Calculated distance to the site's neighbours and density of states near the Fermi level for point defects in crystals that contain molybdenum

The table below lists the distance to the site's neighbours and density of states near the Fermi level of 13 point defects in crystals that contain molybdenum, all calculated with GFN1-xTB in tblite.

```
crystal     crystal structure                      defect  mean distance to neighbours (Å)  DOS within 0.4 eV of the Fermi level (states/eV per atom)
ReWMo2S8                    –             16.7% Nb, sheet                             2.42                                                        0.1
TaMo3Se3S5                 Pm                      10% Cl                             2.59                                                        0.2
TaW2MoS8                P-6m2  Te-doped, cell of 36 atoms                             2.74                                                        0.2
NbMo3Se8                 Pmm2   S-doped, cell of 24 atoms                             2.46                                                        0.3
TaMo3Se2S6                 Pm                    8.33% As                             2.67                                                        0.3
TaMo3S8                 P-6m2  Cl-doped, cell of 36 atoms                             2.77                                                        0.3
TaMo3Se8                P-6m2  Br-doped, cell of 36 atoms                             2.98                                                        0.4
NbWMo2S8                P-6m2  Sc-doped, cell of 48 atoms                             2.45                                                        0.4
NbMoS4                  P-6m2  Ta-doped, cell of 24 atoms                             2.43                                                        0.5
Mo6SnS8                   R-3  Cl-doped, cell of 30 atoms                             2.66                                                        0.5
VWMo2S8                  Pmm2                    6.25% As                             2.59                                                        0.6
InMo6Se8                  R-3   S-doped, cell of 30 atoms                             2.49                                                        0.7
TiMoS4                  P-6m2  As-doped, cell of 24 atoms                             2.63                                                        0.8
```

At the upper end of the density of states near the Fermi level range is As-doped TiMoS4, with 0.8 states/eV per atom. At the lower end is ReWMo2S8 with 16.7% Nb, with 0.1 states/eV per atom. If you compare distance to the site's neighbours with density of states near the Fermi level row by row, no consistent trend shows up.